## Crystals of space group P6_3/mmc that contain oxygen: shear modulus, bulk modulus and lattice parameter a

Calculated shear modulus, bulk modulus and lattice parameter a for 6 crystals of space group P6_3/mmc that contain oxygen. Method r2SCAN, program unnamed.

<table>
<tr><th>crystal</th><th>shear modulus (GPa)</th><th>bulk modulus (GPa)</th><th>a (Å)</th></tr>
<tr><td>AlCuO2</td><td>88</td><td>188.40</td><td>2.84</td></tr>
<tr><td>GaInO3</td><td>83</td><td>197.76</td><td>3.32</td></tr>
<tr><td>GaCuO2</td><td>66</td><td>174.85</td><td>2.97</td></tr>
<tr><td>ScZn4InO7</td><td>51</td><td>154.28</td><td>3.34</td></tr>
<tr><td>CuScO2</td><td>49</td><td>149.92</td><td>3.22</td></tr>
<tr><td>InCuO2</td><td>40</td><td>140.49</td><td>3.31</td></tr>
</table>

Of all entries, AlCuO2 has the highest shear modulus and InCuO2 the lowest (88 GPa and 40 GPa). In most rows a higher bulk modulus goes with a higher shear modulus. GaInO3 vs AlCuO2: the bulk modulus of GaInO3 is higher (197.76 GPa vs 188.40 GPa), its shear modulus lower (83 GPa vs 88 GPa). Contrary to the trend.